Calculated values (SevenNet-l3i5, SevenNet 0.13.0) of the elastic constant C33 and shear modulus are tabulated for 12 crystals that contain oxygen. The mean atomic mass requires no calculation beyond the formula.

```
crystal      structure  C33 (GPa)  mean atomic mass (u)  shear modulus (GPa)
GaBiO4          P3_121       42.2                 57.12                 4.45
BaSr5GaBiO2     P4/mmm       50.3                 88.61                16.10
CaZrO3            P4mm       77.7                 35.86                17.60
BaTaNO2           P4mm      109.7                 72.86                79.80
LaFeSO2         P4/mmm      124.5                 51.76                45.40
Sn2SeO3           R-3m      143.5                 60.73                34.14
Sc2RuBiO6           R3      159.6                 49.60                43.87
NaLiTa2O6          R32      238.2                 48.78                79.64
Ba3ZrSn2O9       P-3m1      261.6                 58.98                88.88
LuGaO3          P6_3cm      306.3                 58.54                78.80
Mg2Al3InO8        R-3m      342.6                 26.60                81.63
HfNbO4          I4_1md      359.7                 55.90                69.16
```

Ba3ZrSn2O9 has the highest shear modulus (88.88 GPa) and GaBiO4 the lowest shear modulus (4.45 GPa). Where the elastic constant C33 is higher, the shear modulus is mostly higher too. An exception is Sc2RuBiO6: its elastic constant C33 is higher than that of BaTaNO2 (159.6 GPa against 109.7 GPa), yet its shear modulus is lower (43.87 GPa against 79.80 GPa). A further exception is found for HfNbO4 and Ba3ZrSn2O9: HfNbO4 has the higher elastic constant C33 (359.7 GPa against 261.6 GPa), yet its shear modulus is lower than that of Ba3ZrSn2O9 (69.16 GPa against 88.88 GPa). Mean shear modulus: 21.47 GPa for the 3 crystals that contain bismuth, 63.89 GPa for all others.